# Effective hole mass and band gap of crystals of two elements

Below are calculated values of the effective hole mass and band gap for 6 crystals of two elements. The method throughout was r2SCAN+D3(BJ), run in GPAW. Unlike the other columns, the mean atomic mass is not a computed quantity but follows from the formula.

```
crystal   structure  hole mass (mₑ)  band gap (eV)  mean atomic mass (u)
HC             Pbca            2.45          4.656                     7
HO         P4_12_12            5.33          4.988                     9
AsCl3    P2_12_12_1            3.41          4.143                    45
ZrS2         P6_3mc            0.87          1.269                    52
AsS          P2_1/c            1.16          1.789                    53
HgS          P3_221            1.14          1.566                   116
```

On the whole, crystals with a larger effective hole mass also have a larger band gap. The tendency is not without exceptions. Compare AsCl3 and HC. Although AsCl3 has the larger effective hole mass (3.41 mₑ, with 2.45 mₑ for HC), its band gap is smaller, at 4.143 eV against 4.656 eV.